Computed effective hole mass, effective electron mass and ionisation energy for a set of single layers

Listed in this table are 7 single layers, together with their effective hole mass, effective electron mass and ionisation energy. All values were calculated with PBEsol using ABINIT 10.8.3.

| crystal | hole mass (mₑ) | electron mass (mₑ) | ionisation energy (eV) |
|---|---|---|---|
| SiS2 | 0.6 | 0.3 | 5.515 |
| GaSe | 3.0 | 0.2 | 5.851 |
| MoS2 | 0.6 | 0.5 | 5.968 |
| PbI2 | 1.1 | 0.3 | 6.327 |
| GeS2 | 0.7 | 0.3 | 5.575 |
| CaI2 | 0.5 | 0.6 | 6.655 |
| MgBr2 | 1.3 | 0.4 | 7.353 |

The effective hole mass generally decreases as the effective electron mass increases. Where the effective electron mass is larger, the effective hole mass is for the most part smaller. An exception is found in MgBr2 and SiS2. The effective electron mass of MgBr2 is larger (0.4 mₑ against 0.3 mₑ), but its effective hole mass, at 1.3 mₑ, is larger than that of SiS2, at 0.6 mₑ.